Listed here are 18 sulfur vacancies with their maximum shift of a host atom and outward shift of the neighbours, all calculated with PET-OMat-S+D3(BJ) using UPET.

```json
[
  {"crystal": "AsPS3", "crystal structure": "P2_1/c", "defect": "S vacancy (site 3 of 3), cell of 39 atoms", "max. shift of a host atom (Å)": 0.684, "mean outward shift of neighbours (Å)": -0.346},
  {"crystal": "ZnS", "crystal structure": "P6_3mc", "defect": "S vacancy (site 3 of 4), cell of 47 atoms", "max. shift of a host atom (Å)": 0.557, "mean outward shift of neighbours (Å)": -0.305},
  {"crystal": "Al2SeS", "crystal structure": "–", "defect": "S vacancy, sheet, cell of 35 atoms", "max. shift of a host atom (Å)": 0.225, "mean outward shift of neighbours (Å)": -0.196},
  {"crystal": "Al4SeS3", "crystal structure": "P3m1", "defect": "S vacancy (site 2 of 3), cell of 31 atoms", "max. shift of a host atom (Å)": 0.167, "mean outward shift of neighbours (Å)": -0.165},
  {"crystal": "W2Mo2SeS7", "crystal structure": "Cm", "defect": "S vacancy (site 4 of 7), cell of 23 atoms", "max. shift of a host atom (Å)": 0.048, "mean outward shift of neighbours (Å)": -0.035},
  {"crystal": "WSeS", "crystal structure": "P3m1", "defect": "S vacancy (site 2 of 4), cell of 35 atoms", "max. shift of a host atom (Å)": 0.060, "mean outward shift of neighbours (Å)": -0.032},
  {"crystal": "W3MoS8", "crystal structure": "P-6m2", "defect": "S vacancy (site 2 of 4), cell of 47 atoms", "max. shift of a host atom (Å)": 0.043, "mean outward shift of neighbours (Å)": -0.031},
  {"crystal": "W4SeS7", "crystal structure": "P3m1", "defect": "S vacancy (site 1 of 7), cell of 47 atoms", "max. shift of a host atom (Å)": 0.042, "mean outward shift of neighbours (Å)": -0.029},
  {"crystal": "WTeS", "crystal structure": "–", "defect": "S vacancy, sheet, cell of 35 atoms", "max. shift of a host atom (Å)": 0.093, "mean outward shift of neighbours (Å)": -0.019},
  {"crystal": "ReTeS", "crystal structure": "F-43m", "defect": "S vacancy, cell of 23 atoms", "max. shift of a host atom (Å)": 0.043, "mean outward shift of neighbours (Å)": -0.017},
  {"crystal": "WMoSeS3", "crystal structure": "P3m1", "defect": "S vacancy (site 2 of 3), cell of 23 atoms", "max. shift of a host atom (Å)": 0.064, "mean outward shift of neighbours (Å)": -0.013},
  {"crystal": "Mo2Se3S", "crystal structure": "P3m1", "defect": "S vacancy, cell of 23 atoms", "max. shift of a host atom (Å)": 0.081, "mean outward shift of neighbours (Å)": -0.004},
  {"crystal": "MoS2", "crystal structure": "P6_3/mmc", "defect": "S vacancy, cell of 23 atoms", "max. shift of a host atom (Å)": 0.056, "mean outward shift of neighbours (Å)": -0.004},
  {"crystal": "Sn2SeS3", "crystal structure": "P3m1", "defect": "S vacancy (site 2 of 3), −1% biaxial strain in the (0001) plane, cell of 23 atoms", "max. shift of a host atom (Å)": 0.770, "mean outward shift of neighbours (Å)": 0.002},
  {"crystal": "Sn3Se4S2", "crystal structure": "P3m1", "defect": "S vacancy (site 1 of 2), cell of 35 atoms", "max. shift of a host atom (Å)": 0.701, "mean outward shift of neighbours (Å)": 0.029},
  {"crystal": "Sn2Se3S", "crystal structure": "P3m1", "defect": "S vacancy, cell of 23 atoms", "max. shift of a host atom (Å)": 0.676, "mean outward shift of neighbours (Å)": 0.043},
  {"crystal": "Hf3SeS5", "crystal structure": "Cm", "defect": "S vacancy (site 3 of 5), cell of 26 atoms", "max. shift of a host atom (Å)": 0.270, "mean outward shift of neighbours (Å)": 0.260},
  {"crystal": "Hf2TiS6", "crystal structure": "C2/m", "defect": "S vacancy (next to 1 Hf and 2 Ti), cell of 26 atoms", "max. shift of a host atom (Å)": 0.363, "mean outward shift of neighbours (Å)": 0.329}
]
```

Of the crystals listed, the S vacancy in Hf2TiS6 has the largest outward shift of the neighbours (0.329 Å) and the S vacancy in AsPS3 the smallest outward shift of the neighbours (-0.346 Å). In this table the outward shift of the neighbours and the maximum shift of a host atom show no clear relation.